Exercise: comparing bulk modulus, Young's modulus and Poisson's ratio across crystals that contain boron

We start from a table of 9 crystals that contain boron. For each one it gives the bulk modulus, Young's modulus and Poisson's ratio, as calculated with GFN1-xTB in tblite 0.8.0.

```
crystal  structure  bulk modulus (GPa)  Young's modulus (GPa)  Poisson's ratio
BN        P6_3/mmc                 127                    198           0.2397
B5SbP4        Imm2                 153                    289           0.1853
B3AsP2        Pmm2                 159                    312           0.1738
B3AsP2      Cmc2_1                 159                    316           0.1694
BP            R-3m                 163                    299           0.1945
B4AsPN2         P1                 184                    242           0.2806
B5P3N2         R3m                 225                    367           0.2281
B3PN2        I-4m2                 277                    543           0.1734
B4AsN3       P-43m                 280                    517           0.1923
```

The highest bulk modulus in the table is that of B4AsN3, at 280 GPa. At the other end stands BN, with 127 GPa. As a rule, the Young's modulus and the bulk modulus rise together here, although the rule need not hold for every pair. Check B3AsP2 (Pmm2) and B4AsPN2 for yourself. B3AsP2 (Pmm2) has the higher Young's modulus (312 GPa, against 242 GPa for B4AsPN2), yet its bulk modulus (159 GPa) is lower than that of B4AsPN2 (184 GPa). Splitting the table helps: the 5 crystals that contain nitrogen average 219 GPa in bulk modulus, while the others average 158 GPa.